The table lists the minimum direct gaps of 7 crystals of space group R-3m, calculated with LDA in Quantum ESPRESSO. Structural relaxation was done separately, with r2SCAN. The mean atomic mass is not a calculated result but follows from the formula.

| crystal | mean atomic mass (u) | minimum direct gap (eV) |
|---|---|---|
| CsPt2S3 | 103.21 | 1.2 |
| CsBiF4 | 69.65 | 4.6 |
| Ba3Ta2O8 | 69.38 | 4.4 |
| SrAs2C | 62.37 | 0.7 |
| RbBiF4 | 61.74 | 4.6 |
| KBiF4 | 54.01 | 4.6 |
| SrP2C | 40.39 | 0.9 |

For SrAs2C and RbBiF4, the mean atomic mass barely differs (62.37 u, 61.74 u), while the minimum direct gap does (0.7 eV, 4.6 eV). No clear link between mean atomic mass and minimum direct gap appears in these data. The 3 crystals that contain fluorine have a mean minimum direct gap of 4.6 eV, the others 1.8 eV.